Here are 14 nitrogen interstitials in crystals that contain nitrogen with their defect formation energy, maximum atomic spin moment and gap between filled and empty levels. The values were calculated with PBEsol, using the unnamed code.

| crystal | crystal structure | defect | defect formation energy (eV) | max. spin moment of an atom (μB) | gap between filled and empty levels (eV) |
|---|---|---|---|---|---|
| BN | wurtzite | N interstitial, cell of 37 atoms | 8.69 | 0.24 | 0.000 |
| B6PN5 | P31m | N interstitial, cell of 37 atoms | 5.78 | 0.20 | 0.079 |
| Si5GeN8 | R-3m | N interstitial, cell of 29 atoms | 5.32 | 0.28 | 0.409 |
| Ge3N4 | P6_3/m | N interstitial, cell of 43 atoms | 4.45 | 0.38 | 0.700 |
| Si2Ge3SnN8 | Pm | N interstitial, cell of 29 atoms | 3.97 | 0.23 | 0.604 |
| SiGe5N8 | I-4 | N interstitial, cell of 29 atoms | 3.77 | 0.19 | 0.122 |
| Al2GaInN4 | P-42m | N interstitial, cell of 65 atoms | 3.69 | 0.21 | 0.749 |
| Ga3InN4 | P6_3mc | N interstitial, cell of 49 atoms | 3.58 | 0.22 | 0.148 |
| ScGa5N6 | R3 | N interstitial, cell of 25 atoms | 3.21 | 0.27 | 0.234 |
| GaInN2 | P3m1 | N interstitial, cell of 37 atoms | 3.07 | 0.24 | 0.000 |
| Sc3AlIn2N6 | P31m | N interstitial, cell of 37 atoms | 3.06 | 0.19 | 0.273 |
| ScAl2GaN4 | Pm | N interstitial, cell of 33 atoms | 2.89 | 0.19 | 0.377 |
| ScInN2 | Cm | N interstitial, cell of 37 atoms | 2.50 | 0.17 | 0.286 |
| Ba2ZnAsN | P2_1/m | N interstitial, cell of 31 atoms | 0.57 | 0.18 | 0.225 |

If you separate out the 4 crystals that contain germanium, their mean gap between filled and empty levels is 0.459 eV, compared with 0.237 eV for the rest. The maximum atomic spin moment does not follow the gap between filled and empty levels in any obvious way in this set. The defects are neutral, and their energies refer to atoms exchanged with the pure elements.